**Young's modulus, elastic constant C44, elastic constant C11 and band gap for a set of crystals of space group R-3m**

The following table contains calculated values of the Young's modulus, elastic constant C44, elastic constant C11 and band gap for 9 crystals of space group R-3m. The calculations were carried out in GPAW with PBE+D3(BJ).

| crystal | Young's modulus (GPa) | C44 (GPa) | C11 (GPa) | band gap (eV) |
|---|---|---|---|---|
| Bi2S3 | 59.6 | 23.9 | 95.3 | 0.5 |
| GaS | 53.6 | 10.9 | 106.0 | 1.4 |
| MgI2 | 26.4 | 5.6 | 49.5 | 3.3 |
| In2S3 | 58.8 | 15.3 | 113.2 | 0.5 |
| Sb2Se3 | 66.3 | 31.3 | 94.5 | 0.0 |
| Sb | 74.9 | 46.3 | 102.7 | 0.0 |
| CdI2 | 23.6 | 6.0 | 42.8 | 2.0 |
| CdBr2 | 24.2 | 5.5 | 48.1 | 2.8 |
| MgBr2 | 28.8 | 5.0 | 61.2 | 4.4 |

A higher elastic constant C44 tends to go with a smaller band gap in this table. MgI2 and CdBr2 run against this tendency. Although MgI2 has the higher elastic constant C44 (5.6 GPa, compared with 5.5 GPa for CdBr2), its band gap of 3.3 eV is larger than the 2.8 eV of CdBr2.